In this exercise we look at 14 films that contain platinum. For each one, the electron affinity, ionisation energy and surface energy were calculated with PBE, using VASP 6.6.1.

| crystal | crystal structure | film | electron affinity (eV) | ionisation energy (eV) | surface energy (J/m²) |
|---|---|---|---|---|---|
| CsRbPtCl6(110) | F-43m | 7.4 Å | 4.6 | 6.76 | 0.1 |
| ZnPtAs2(11-20) | R3m | 4.1 Å | 4.3 | 4.85 | 0.3 |
| PdPtF8(100) | C2 | 6.7 Å | 8.6 | 8.65 | 0.4 |
| PtSnSe4(110) | Imma | 5.4 Å | 5.1 | 5.29 | 0.4 |
| PtTeSe(11-20) | P3m1 | 3.9 Å | 4.2 | 4.70 | 0.5 |
| NiPt3S4(110) | Pmmm | 9.0 Å | 5.1 | 5.41 | 0.6 |
| PtS(101) | P4_2/mmc | 9.2 Å | 5.1 | 5.45 | 0.8 |
| Y2Pt2BiSb(11-20) | R3m | 4.7 Å | 3.4 | 3.48 | 1.0 |
| TiPtSiGe(100) | Pmn2_1 | 3.6 Å | 4.0 | 4.06 | 1.3 |
| TiPtSi2(100) | Pmn2_1 | 3.6 Å | 3.8 | 3.86 | 1.4 |
| Ti3Pt3SiGe2(100) | I-4m2 | 8.4 Å | 4.2 | 4.27 | 1.9 |
| ZrPtSi(110) | half-Heusler | 10.8 Å | 3.7 | 3.86 | 2.0 |
| HfPtSi(110) | half-Heusler | 8.6 Å | 4.0 | 4.11 | 2.0 |
| TiPtSi(110) | half-Heusler | 8.3 Å | 4.1 | 4.17 | 2.1 |

If we sort by ionisation energy, PdPtF8(100) comes out on top with 8.65 eV and Y2Pt2BiSb(11-20) ends up last with 3.48 eV. Now compare electron affinity with ionisation energy. On the whole, the crystals with a larger electron affinity are also the ones whose ionisation energy is higher. A departure from this is found for PtSnSe4(110) and CsRbPtCl6(110). Although the electron affinity of PtSnSe4(110) is larger (5.1 eV versus 4.6 eV), its ionisation energy is lower (5.29 eV versus 6.76 eV).